This memo covers 12 crystals with the rock-salt structure. Their lattice parameter a, density and elastic constant C44 come from PET-OMAD-S calculations run in UPET and are given in the table that follows.

```
crystal  a (Å)  density (g/cm³)  C44 (GPa)
GeC      4.339             6.88        176
CdO      4.698             8.23         48
SnC      4.742             8.14        127
CdS      5.404             6.08         32
SiSn     5.575             5.63         13
CdSe     5.630             7.12         24
SnS      5.739             5.30         11
PbS      5.905             7.72         12
SnSb     6.082             7.10         16
SrSe     6.197             4.65         19
CsH      6.253             3.64          5
KI       7.006             3.21          3
```

Of the crystals listed, CdO has the highest density (8.23 g/cm³) and KI has the lowest density (3.21 g/cm³). In most rows, a larger lattice parameter a is paired with a lower density. Treat this as a tendency, not a rule. When PbS and CdS are compared, the tendency is reversed: PbS has the larger lattice parameter a, 5.905 Å against 5.404 Å, yet its density is higher, 7.72 g/cm³ against 6.08 g/cm³. For CdO 8.23 g/cm³, CdS 6.08 g/cm³, CdSe 7.12 g/cm³, where only one element changes down a group of the periodic table, the density is not monotonic.